### Mean nearest-neighbour distance and maximum zone-centre phonon frequency without LO shift of crystals that contain indium

For this part of the report we calculated the mean nearest-neighbour distance and maximum zone-centre phonon frequency without LO shift of 13 crystals that contain indium using PBEsol in VASP 6.6.1, and the results are collected in the table. The mean atomic mass column is simply worked out from each formula.

```
crystal,structure,mean nearest-neighbour distance (Å),mean atomic mass (u),"max. phonon at Γ, no LO shift (cm⁻¹)"
Al2GaIn3P6,P3m1,2.4253,54.50,445.11
Y2InN3,Immm,2.3846,55.78,510.40
InAu2N,P4/mmm,2.2010,130.69,519.48
In2Cu2SeS3,C2,2.3474,66.49,310.00
GaInTe3,P6_3/mmc,2.8048,113.47,210.13
GaIn3Sb2P2,Cmm2,2.5430,89.96,293.99
In2SbN,P-4m2,2.3756,91.35,397.14
GaIn2Sb2As,I-4m2,2.6614,102.97,210.77
In5Sb2As3,I-4m2,2.7005,104.24,208.62
Cs2InAgF6,Fm-3m,2.3452,60.25,471.92
GaIn3N4,P3m1,2.0723,58.78,647.49
Al2InAsP2,I-4m2,2.4222,50.94,418.26
InSb,C2/m,3.2087,118.29,96.93
```

In general, the mean nearest-neighbour distance goes down as the maximum zone-centre phonon frequency without LO shift goes up, although not in every case. One case that goes against this is Al2GaIn3P6 compared with In2Cu2SeS3. With a maximum zone-centre phonon frequency without LO shift of 445.11 cm⁻¹ against 310.00 cm⁻¹, Al2GaIn3P6 has the higher maximum zone-centre phonon frequency without LO shift, but its mean nearest-neighbour distance of 2.4253 Å is larger than the 2.3474 Å of In2Cu2SeS3.